**Calculated lattice parameter c, volume per atom and density for crystals of space group Pmc2_1**

The table below lists the lattice parameter c, volume per atom and density of 11 crystals of space group Pmc2_1, calculated with WC in SIESTA. We should add that the mean atomic mass does not come from the calculations, since it is fixed by the chemical formula alone.

| crystal | c (Å) | volume per atom (Å³) | mean atomic mass (u) | density (g/cm³) |
|---|---|---|---|---|
| MgZnO2 | 5.1363 | 12.0 | 30.4 | 4.22 |
| ZrTiO4 | 5.9896 | 18.0 | 33.8 | 3.12 |
| FeNiB2 | 5.2086 | 7.8 | 34.0 | 7.28 |
| FeCoB2 | 5.2198 | 7.7 | 34.1 | 7.33 |
| ZnGeO2 | 5.0399 | 14.7 | 42.5 | 4.81 |
| HfTiO4 | 5.9714 | 17.8 | 48.4 | 4.51 |
| ZnCdO2 | 5.4188 | 13.7 | 52.4 | 6.37 |
| FePtB2 | 5.6217 | 9.2 | 68.1 | 12.30 |
| WMoN2 | 5.6808 | 10.0 | 77.0 | 12.74 |
| Pd2SiGe | 5.7212 | 15.4 | 78.4 | 8.43 |
| Pt2SiGe | 5.7092 | 15.8 | 122.7 | 12.87 |

In the table, ZrTiO4 has the largest lattice parameter c and ZnGeO2 the smallest, with values of 5.9896 Å and 5.0399 Å respectively. In most cases, a crystal with a larger volume per atom also has a larger lattice parameter c, though this should be read as a tendency rather than a strict rule. ZnGeO2 is one case that doesn't fit. Its volume per atom of 14.7 Å³ is larger than the 9.2 Å³ of FePtB2. Its lattice parameter c of 5.0399 Å is smaller than the 5.6217 Å of FePtB2. The 3 crystals that contain zinc have a mean lattice parameter c of 5.1983 Å, while the remaining ones average 5.6403 Å.